Below are 8 crystals of space group C2/m. For each one, MACE 0.3.16 calculations at the MACE-MPA-0 level give the bulk modulus, Poisson's ratio and shear modulus shown.

```
crystal    bulk modulus (GPa)  Poisson's ratio  shear modulus (GPa)
Ba2Cu2O3                 46.4           0.3491                 15.6
SrRuO3                  114.7           0.4315                 16.5
NbO2                    163.4           0.3860                 40.3
CoNi4Si10               176.4           0.3550                 56.6
Co2Cu                   161.4           0.3101                 70.2
Y6TaNbO14               157.6           0.2688                 86.1
Co3Pd                   181.4           0.2810                 93.0
Ta2NbMoC4               354.7           0.2757                187.1
```

In general, a higher shear modulus goes with a higher bulk modulus in this table. Y6TaNbO14 does not fit this tendency: its shear modulus is higher than that of NbO2 (86.1 GPa against 40.3 GPa), yet its bulk modulus is lower, 157.6 GPa against 163.4 GPa. Split the table into the 4 crystals that contain oxygen and the rest. The mean bulk modulus is 120.5 GPa in the first group and 218.5 GPa in the second.